Below are 14 crystals that contain phosphorus with their longitudinal speed of sound, estimated Vickers hardness, Poisson's ratio and density. All values were calculated with PET-MAD-S 1.6 using UPET.

| crystal | longitudinal speed of sound (km/s) | estimated Vickers hardness (GPa) | Poisson's ratio | density (g/cm³) |
|---|---|---|---|---|
| AlB6P7 (R3m) | 10.3 | 18 | 0.1888 | 2.89 |
| Al2GaInP4 (Pm) | 6.2 | 6 | 0.2662 | 3.47 |
| AlGaInP3 (P3m1) | 5.8 | 6 | 0.2662 | 3.81 |
| Al6InAs6P (Imm2) | 5.6 | 6 | 0.2600 | 3.86 |
| GaP (Pa-3) | 5.9 | 9 | 0.1913 | 4.46 |
| AlGa5As3P2N (Cm) | 5.6 | 8 | 0.2438 | 4.78 |
| Al2In8Sb3AsP6 (Pm) | 4.4 | 4 | 0.2993 | 4.84 |
| InBAsP (P3m1) | 5.4 | 7 | 0.2590 | 4.97 |
| In4SbP3 (P-43m) | 4.3 | 4 | 0.3026 | 5.03 |
| AlIn5SbAs3P2 (Cm) | 4.3 | 4 | 0.2908 | 5.10 |
| In3P2N (P3m1) | 4.9 | 5 | 0.3125 | 5.27 |
| GaIn2Sb2P (P3m1) | 3.9 | 4 | 0.2853 | 5.34 |
| GaIn3Sb3P (Pmm2) | 3.8 | 4 | 0.2867 | 5.44 |
| Ga3In3Sb5P (Pm) | 3.9 | 4 | 0.2744 | 5.45 |

Ga3In3Sb5P has the highest density (5.45 g/cm³), while AlB6P7 has the lowest density (2.89 g/cm³). On the whole, the longitudinal speed of sound falls as the density rises. For In3P2N and In4SbP3 the order is different: In3P2N has the higher density (5.27 g/cm³ versus 5.03 g/cm³), while its longitudinal speed of sound (4.9 km/s) is higher than that of In4SbP3 (4.3 km/s). The mean density is 4.11 g/cm³ over the 7 crystals that contain aluminium and 5.14 g/cm³ over the remainder.